Crystals that contain aluminium: density and volume per atom

We calculated the density and volume per atom of 13 crystals that contain aluminium. The method was WC, and the runs were done in SIESTA. The mean atomic mass is given by the composition. The calculations do not produce it.

| crystal | density (g/cm³) | mean atomic mass (u) | volume per atom (Å³) |
|---|---|---|---|
| AlNiCu3 (Cm) | 7.729 | 55 | 11.872 |
| AlGa2N3 (P6_3mc) | 5.144 | 35 | 11.215 |
| AlCuSn (Ima2) | 6.673 | 70 | 17.357 |
| Al2In2AsP3 (Pmm2) | 3.956 | 56 | 23.689 |
| AlNi2Ge (P4/mmm) | 7.441 | 54 | 12.106 |
| TaAlO4 (C2/m) | 6.356 | 45 | 11.841 |
| AlGaSbAs (Pm) | 4.631 | 73 | 26.298 |
| Al4B4As3N5 (P3m1) | 4.034 | 28 | 11.472 |
| Al4CdPt (R-3m) | 6.050 | 69 | 19.005 |
| Al5Mo (P6_322) | 4.188 | 38 | 15.255 |
| AlBiO3 (Pmm2) | 7.728 | 57 | 12.203 |
| GaAl3As4 (R3m) | 4.017 | 56 | 23.270 |
| VAlFe2 (Heusler) | 6.964 | 47 | 11.303 |

The volume per atom and the mean atomic mass tend to move together. A larger volume per atom usually comes with a higher mean atomic mass. There can be exceptions. Compare Al2In2AsP3 with AlCuSn. The volume per atom is 23.689 Å³ for Al2In2AsP3 and 17.357 Å³ for AlCuSn. The mean atomic mass is 56 u for Al2In2AsP3 and 70 u for AlCuSn. So here the trend breaks, since the mean atomic mass of Al2In2AsP3 is lower. Al5Mo and AlNiCu3 are another case. Compare the volume per atom first: 15.255 Å³ for Al5Mo and 11.872 Å³ for AlNiCu3. So Al5Mo has the larger volume per atom. Now the mean atomic mass: 38 u for Al5Mo and 55 u for AlNiCu3. So the mean atomic mass of Al5Mo is lower, which goes against the tendency.